**Worked example: band gaps of crystals of three elements**

Consider the following 11 crystals of three elements. Their band gaps were calculated using GPAW 26.7.0 at the rSCAN level, and the results are given in the table. All geometries were taken from earlier relaxations with r2SCAN. The mean atomic mass is simply worked out from the formula, and so stands apart from the calculated values.

| crystal | mean atomic mass (u) | band gap (eV) |
|---|---|---|
| Pd2SiGe (Pmc2_1) | 78.39 | 0.00 |
| Pb2TeSe (P4/mmm) | 155.24 | 0.36 |
| In2BiP (P-4m2) | 117.40 | 0.00 |
| ScAlN2 (P4/nmm) | 24.99 | 0.64 |
| Al4PN3 (Pm) | 22.62 | 1.06 |
| ScPO4 (I4_1/amd) | 23.32 | 5.11 |
| NaPSe2 (C2/m) | 52.98 | 0.71 |
| CsTaSe3 (P6_3mc) | 110.15 | 0.26 |
| Cd2TeSe (Pmn2_1) | 107.85 | 0.81 |
| Zr3HfO8 (Pmm2) | 48.35 | 4.67 |
| TiSi2O6 (C222) | 22.23 | 4.65 |

The band gap and the mean atomic mass broadly move in opposite directions: the crystals with a larger band gap are, for the most part, those with a lower mean atomic mass. Compare Pb2TeSe with Pd2SiGe. The band gap of Pb2TeSe is larger (0.36 eV against 0.00 eV), while its mean atomic mass is higher (155.24 u against 78.39 u). A further case runs against the trend. For ScPO4 the band gap is 5.11 eV and for TiSi2O6 it is 4.65 eV, so ScPO4 has the larger band gap. Even so, the mean atomic mass of ScPO4, 23.32 u, is higher than the 22.23 u of TiSi2O6. The 3 crystals that contain oxygen have a mean band gap of 4.81 eV, while the others average 0.48 eV.